Crystals of four elements: refractive index at 193 nm and minimum direct gap

The table lists refractive index at 193 nm and minimum direct gap for 9 crystals of four elements. All values were calculated with TASK in VASP. The crystal structures were relaxed beforehand with r2SCAN. Some of these crystals exist only on paper. Calculations like these cannot show whether all of them can be made.

```
crystal      structure  refractive index at 193 nm  minimum direct gap (eV)
AlGa4In3Sb8         Pm                       1.195                      0.2
AlGa4In3As8         Pm                       1.961                      0.8
AlGa4In3N8          Pm                       2.427                      1.7
AlGa4In3P8          Pm                       2.099                      1.8
Ba2HfTiO6       P4/mmm                       1.875                      2.8
YScC3N6             Cm                       1.998                      3.3
LuScC3N6            Cm                       2.047                      3.3
Ba2ZrHfO6       P4/mmm                       2.491                      4.7
La2AlGaO6          R-3                       2.577                      5.7
```

The minimum direct gap and the refractive index at 193 nm tend to increase together in this table. An exception: YScC3N6 has a larger minimum direct gap than AlGa4In3N8 (3.3 eV against 1.7 eV), yet its refractive index at 193 nm of 1.998 is lower than the 2.427 of AlGa4In3N8. La2AlGaO6 has the highest refractive index at 193 nm in the table, at 2.577. AlGa4In3Sb8 has the lowest, at 1.195. Of the crystals listed, 3 contain oxygen. Their mean refractive index at 193 nm is 2.314, against 1.955 for the others.